## The net spin moment per atom and band gap on the k-point mesh of crystals of space group Pm that contain oxygen

Using VASP with PBE+U, the net spin moment per atom and band gap on the k-point mesh were calculated for 14 crystals of space group Pm that contain oxygen, and the results are gathered in the table. Zero stands for any gap under 0.1 eV.

```
crystal       net moment per atom (μB)  gap on the k-point mesh (eV)
TiMn3P4O16                         0.5                          0.19
Mn3SnAs4O16                        0.5                          0.21
Mn3NiP4O16                         0.5                          0.00
Li5Mn3P4O16                        0.5                          0.00
V3MnP4O16                          0.4                          0.50
V3FeAg2O10                         0.3                          0.26
Li2V3MnO10                         0.2                          0.62
V3MnAg2O10                         0.2                          0.00
Ta3V4ReO20                         0.1                          0.00
Ca5Fe4NO13                         0.0                          0.66
V3NiP4O16                          0.0                          0.82
Ca2Mn2Bi6O13                       0.0                          1.69
Mn3CoP4O16                         0.0                          0.84
Lu3ScV4O12                         0.0                          1.93
```

Looking down the table, the crystals with a larger net spin moment per atom mostly show a smaller band gap on the k-point mesh. V3MnP4O16 does not fit this tendency: its net spin moment per atom is larger than that of Ta3V4ReO20 (0.4 μB against 0.1 μB), yet its band gap on the k-point mesh is larger (0.50 eV against 0.00 eV). Mn3SnAs4O16 and V3MnAg2O10 also go against the tendency. With 0.5 μB, Mn3SnAs4O16 has the larger net spin moment per atom of the two (V3MnAg2O10: 0.2 μB), but its band gap on the k-point mesh of 0.21 eV is larger than the 0.00 eV found for V3MnAg2O10.